**Minimum direct gap, electron affinity and ionisation energy of films with (100) faces**

Listed are 18 films with (100) faces. For each, minimum direct gap, electron affinity and ionisation energy were calculated with LDA, using GPAW 26.7.0. All structures had been relaxed beforehand using r2SCAN.

| crystal | crystal structure | film | minimum direct gap (eV) | electron affinity (eV) | ionisation energy (eV) |
|---|---|---|---|---|---|
| LiC(100) | Immm | 10.9 Å | 3.371 | 3.100 | 6.2 |
| BSbO4(100) | I-4 | 4.8 Å | 3.236 | 3.249 | 6.5 |
| AlGa2N3(100) | Cmc2_1 | 14.2 Å | 2.381 | 3.862 | 6.2 |
| SiO2(100) | C222_1 | 13.0 Å | 2.126 | 4.647 | 6.8 |
| GeO2(100) | rutile | 11.1 Å | 2.046 | 6.534 | 8.6 |
| Zn3TeSeS(100) | Imm2 | 4.0 Å | 2.027 | 3.442 | 5.5 |
| Mg2SeS(100) | Pmmn | 3.8 Å | 1.822 | 3.926 | 5.7 |
| TlS(100) | I4/mcm | 7.7 Å | 1.326 | 4.615 | 5.9 |
| CdHgS2(100) | Pca2_1 | 7.2 Å | 1.260 | 4.850 | 6.1 |
| Pb2SeS(100) | P4/nmm | 8.6 Å | 1.124 | 3.750 | 4.8 |
| Ga2Te5(100) | I4/m | 11.8 Å | 1.071 | 4.680 | 5.6 |
| SiGe2(100) | C2/m | 17.8 Å, H-capped | 0.874 | 3.483 | 4.3 |
| GaIn2SbAs2(100) | Imm2 | 8.6 Å | 0.843 | 4.219 | 5.1 |
| Li2InSbSe4(100) | I-4m2 | 5.6 Å | 0.790 | 4.328 | 5.1 |
| GaTlSe2(100) | I4/mcm | 15.9 Å | 0.570 | 5.389 | 6.0 |
| Ga5As4P(100) | Imm2 | 6.0 Å | 0.540 | 5.046 | 5.3 |
| SnPbTeS(100) | Pmmn | 8.7 Å | 0.486 | 4.018 | 4.5 |
| GaAlAs2(100) | Pmn2_1 | 6.1 Å | 0.361 | 5.088 | 5.4 |

Minimum direct gap and ionisation energy tend to rise together across the table. The tendency does not hold for SiGe2(100) compared with GaAlAs2(100). Although SiGe2(100) has the larger minimum direct gap (0.874 eV, against 0.361 eV for GaAlAs2(100)), its ionisation energy of 4.3 eV is lower than the 5.4 eV of GaAlAs2(100). Ionisation energy: maximum 8.6 eV for GeO2(100), minimum 4.3 eV for SiGe2(100).